## Results for crystals of the Cu3Au type that contain platinum: elastic constant C12, Poisson's ratio, density and lattice parameter a

This table records the elastic constant C12, Poisson's ratio, density and lattice parameter a obtained for 9 crystals of the Cu3Au type that contain platinum. All values were calculated with SevenNet-0 in SevenNet 0.13.0.

| crystal | C12 (GPa) | Poisson's ratio | density (g/cm³) | a (Å) |
|---|---|---|---|---|
| NiPt3 | 218.23 | 0.375 | 18.36 | 3.876 |
| FePt3 | 239.88 | 0.400 | 18.20 | 3.882 |
| ThPt3 | 150.01 | 0.400 | 17.79 | 4.241 |
| MnPt3 | 200.94 | 0.410 | 17.46 | 3.934 |
| InPt3 | 176.27 | 0.407 | 17.46 | 4.053 |
| TiPt3 | 202.31 | 0.387 | 17.02 | 3.953 |
| ScPt3 | 146.23 | 0.389 | 16.25 | 4.008 |
| YPt3 | 146.02 | 0.379 | 15.90 | 4.129 |
| Fe3Pt | 152.97 | 0.412 | 11.51 | 3.740 |

Comparing Poisson's ratio with density for these crystals gave no clear tendency in either direction. The calculated Poisson's ratio was highest for Fe3Pt (0.412) and lowest for NiPt3 (0.375).